# Calculated minimum direct gap and surface energy of films with (001) faces

None of the numbers below were measured. The minimum direct gap and surface energy of these 11 films with (001) faces were calculated with LDA in CP2K.

| crystal | crystal structure | film | minimum direct gap (eV) | surface energy (J/m²) |
|---|---|---|---|---|
| MgF2(001) | rutile | 6.2 Å | 6.03 | 1.3 |
| KCl(001) | rock salt | 18.7 Å | 5.04 | 0.2 |
| AlN(001) | rock salt | 8.1 Å | 3.75 | 1.7 |
| CaMoO4(001) | I4_1/a | 5.7 Å | 3.51 | 0.7 |
| Al2O3(001) | C2/m | 10.9 Å | 2.96 | 1.9 |
| CdCl2(001) | Pnnm | 7.8 Å | 2.57 | 0.4 |
| TiO2(001) | rutile | 8.8 Å | 2.44 | 1.5 |
| ZrSO(001) | P2_13 | 8.5 Å | 2.10 | 1.7 |
| SnO2(001) | Fd-3m | 6.7 Å | 1.17 | 1.1 |
| SnSO(001) | P2_13 | 11.5 Å | 0.97 | 0.9 |
| PbS(001) | rock salt | 8.8 Å | 0.76 | 0.4 |

There is no clear trend linking surface energy and minimum direct gap among these crystals. Al2O3(001) has the highest surface energy in the table, at 1.9 J/m², and KCl(001) the lowest, at 0.2 J/m².